Calculations with PBEsol in the unnamed code supply the minimum direct gap and ionisation energy of 9 films with (010) faces, and the table collects the results.

| crystal | crystal structure | film | minimum direct gap (eV) | ionisation energy (eV) |
|---|---|---|---|---|
| ZrO2(010) | Pca2_1 | 10.1 Å | 3.4 | 7.080 |
| Si2N2O(010) | – | 8 Å, N at the surface | 3.1 | 6.583 |
| ThTi2O6(010) | C2/m | 7.6 Å | 3.1 | 6.427 |
| MgSc2GeO6(010) | P2_1/c | 10.6 Å | 3.1 | 6.405 |
| YS2(010) | C2/m | 4.3 Å | 2.2 | 5.456 |
| Ge2SnTe2Se(010) | Cm | 10.4 Å | 0.6 | 4.596 |
| Ge4Sn2Te3Se3(010) | Cm | 12.5 Å | 0.6 | 4.584 |
| NaHO(010) | P2_1/m | 15.2 Å | 2.5 | 3.722 |
| SrTaNO2(010) | Pmc2_1 | 5.7 Å | 3.0 | 3.722 |

Grouping the table in two, the 6 crystals that contain oxygen reach a mean minimum direct gap of 3.0 eV, and the other crystals one of 1.1 eV. A general trend links the two properties, in that a higher ionisation energy usually comes with a larger minimum direct gap. Compare Ge2SnTe2Se(010) with NaHO(010): Ge2SnTe2Se(010) has the higher ionisation energy, 4.596 eV against 3.722 eV, while its minimum direct gap of 0.6 eV is smaller than the 2.5 eV of NaHO(010).